### Point defects in crystals that contain aluminium: change in volume per atom and distance to the site's neighbours

Listed below are 10 point defects in crystals that contain aluminium together with their change in volume per atom and distance to the site's neighbours, as obtained from calculations with PET-MAD-S 1.6 in UPET 0.3.1.

```
crystal      crystal structure                                                              defect  change in volume (%)  mean distance to neighbours (Å)
Al                         fcc                                                            12.5% In                 7.768                            2.896
AlP                   wurtzite                                                            6.25% Te                 2.095                            2.652
AlAgS2                    P3m1                                          Cd-doped, cell of 36 atoms                 0.631                            2.575
TaAl5CuW                P4/mmm                                          Zn-doped, cell of 32 atoms                 0.297                            2.759
Al3Ga2SbAs4                R3m                                          Si-doped, cell of 40 atoms                -0.283                            2.431
Al4CoNiRu2                R-3m                                          Mn-doped, cell of 32 atoms                -0.614                            2.482
BaAl4                   I4/mmm                                          Zn-doped, cell of 25 atoms                -0.776                            2.648
Al3InAsN3                 P3m1  Zn-doped, +3% biaxial strain in the (0001) plane, cell of 32 atoms                -1.115                            2.079
Al2InSb3                  P3m1                                                            16.7% Zn                -1.223                            2.615
Al5InAs4P2                Pmm2                                           O-doped, cell of 24 atoms                -4.487                            2.095
```

The change in volume per atom ranges from -4.487 % for O-doped Al5InAs4P2 to 7.768 % for Al with 12.5% In. Ordering the crystals by distance to the site's neighbours shows that the change in volume per atom mostly follows. Those with a larger distance to the site's neighbours usually have a larger change in volume per atom. A counterexample is provided by Al2InSb3 with 16.7% Zn and Si-doped Al3Ga2SbAs4. The former has the larger distance to the site's neighbours, 2.615 Å as opposed to 2.431 Å, but the smaller change in volume per atom, -1.223 % as opposed to -0.283 %. A comparison of group means shows that the 3 crystals that contain indium average -2.275 % in change in volume per atom, and the others 1.303 %.